### Crystals of space group P-6m2 that contain oxygen: bulk modulus, volume per atom and Debye temperature

The bulk modulus, volume per atom and Debye temperature below were calculated for 9 crystals of space group P-6m2 that contain oxygen with PBE, using VASP 6.6.1.

```
crystal	bulk modulus (GPa)	volume per atom (Å³)	elastic Debye temperature (K)
Al2InCuO4	154	11.207	575.1
AlGaIn2O6	175	11.634	533.6
ScAlIn2O6	164	12.271	514.9
Ga2InCuO4	137	12.342	448.0
ScGaIn2O6	158	12.635	475.9
LiInO2	114	12.737	431.5
LuGaIn2O6	152	13.201	389.4
Sc2InCuO4	124	13.945	451.1
ScAlBi2O6	144	14.111	356.0
```

Of all entries, ScAlBi2O6 has the largest volume per atom (14.111 Å³) and Al2InCuO4 the smallest (11.207 Å³). As volume per atom rises, Debye temperature mostly falls. Compare Sc2InCuO4 with LiInO2. With 13.945 Å³, Sc2InCuO4 has the larger volume per atom (against 12.737 Å³), yet its Debye temperature of 451.1 K is higher than the 431.5 K of LiInO2. Mean volume per atom: 13.241 Å³ for the 4 crystals that contain scandium, 12.224 Å³ for the rest. Volumes from PBE are usually slightly larger than measured ones, which makes densities slightly too low.